## Mean nearest-neighbour distance, density and formation energy for a set of crystals that contain tellurium

Calculations with PBEsol in VASP 6.6.1 were carried out for 8 crystals that contain tellurium. The table gives the resulting mean nearest-neighbour distance, density and formation energy. The column for mean atomic mass requires no calculation of the kind described above. It is determined by the formula.

```
crystal	mean nearest-neighbour distance (Å)	density (g/cm³)	formation energy (eV/atom)	mean atomic mass (u)
Na6Te5O (P31m)	2.67	3.61	-0.727	66.0
Zn7CdTe2S6 (P3m1)	2.37	4.81	-0.626	63.6
SnPb2TeS2 (C2/m)	2.93	7.28	-0.427	120.8
Sn5Te3Se2 (R-3m)	3.06	6.48	-0.348	113.4
ZrMnIn2Te4 (I-42m)	2.88	6.24	-0.270	110.8
In3CuSb2Te2 (P-4m2)	2.72	5.86	-0.137	113.3
PbSb2Te4 (I-4m2)	3.03	6.79	-0.069	137.3
CuBiTe2 (R3m)	2.68	6.95	0.055	131.9
```

Of the crystals in the table, CuBiTe2 has the highest formation energy (0.055 eV/atom) and Na6Te5O the lowest (-0.727 eV/atom). Crystals with a higher formation energy tend to have a higher mean atomic mass as well. ZrMnIn2Te4 and SnPb2TeS2 run against this tendency. ZrMnIn2Te4 has the higher formation energy of the two (-0.270 eV/atom against -0.427 eV/atom), yet its mean atomic mass is lower (110.8 u against 120.8 u).